### The work function and density of states near the Fermi level of films that contain titanium as calculated

Using CP2K 2026.2 with optB88-vdW, the work function and density of states near the Fermi level were calculated for 18 films that contain titanium, and the table below presents them side by side. Before these calculations, the crystal structures had been relaxed with a different method, namely PBE.

```
crystal           crystal structure    film  work function (eV)  DOS within 0.2 eV of the Fermi level (states/eV per atom)
Ti5Nb(010)                       Cm   4.3 Å               3.577                                                      1.824
TiW(010)                       Cmmm   9.1 Å               4.803                                                      1.488
Ti3Mo4(110)                    C2/m  12.7 Å               4.542                                                      1.192
Ti5Te4(001)                    I4/m   5.6 Å               4.066                                                      1.005
TiGe2(001)                     Fddd  11.0 Å               4.258                                                      0.775
ZrTiSi2(010)                 Pmc2_1  10.4 Å               4.060                                                      0.739
HfTiSi2(010)                 P2_1/m   3.7 Å               4.362                                                      0.719
TiS(11-20)                  WC type  11.4 Å               3.986                                                      0.662
ZrTiSi4(110)                   F222   8.6 Å               4.159                                                      0.641
TiPtSi2(100)                 Pmn2_1   6.1 Å               4.822                                                      0.635
TiTaAl4(010)                   Amm2   5.9 Å               4.541                                                      0.632
Hf2Ti2CN3(11-20)               R-3m   4.7 Å               3.751                                                      0.546
Ti3NbN4(100)                 I4/mmm   8.6 Å               3.194                                                      0.532
Ti3CN2(10-10)                 P-3m1   5.2 Å               4.090                                                      0.523
Ti2Si3Ge(100)                    C2   8.5 Å               4.511                                                      0.490
Ti2NbCN2(10-10)               P-3m1   7.9 Å               4.154                                                      0.400
Ti2CN(110)                   P4/mmm  10.7 Å               3.805                                                      0.338
TiTaC2(110)                  P4/mmm  13.3 Å               4.159                                                      0.314
```

The density of states near the Fermi level ranges from 0.314 states/eV per atom for TiTaC2(110) up to 1.824 states/eV per atom for Ti5Nb(010), so these two crystals mark the lowest and the highest density of states near the Fermi level in the table. In this table, the density of states near the Fermi level and the work function show no clear relation to each other. Ti3NbN4(100) and Ti3CN2(10-10) have nearly the same density of states near the Fermi level, 0.532 states/eV per atom and 0.523 states/eV per atom, yet their work function differs clearly, at 3.194 eV and 4.090 eV respectively. Averaged over the 5 crystals that contain carbon, the density of states near the Fermi level comes to 0.424 states/eV per atom. The remaining crystals give a mean of 0.872 states/eV per atom.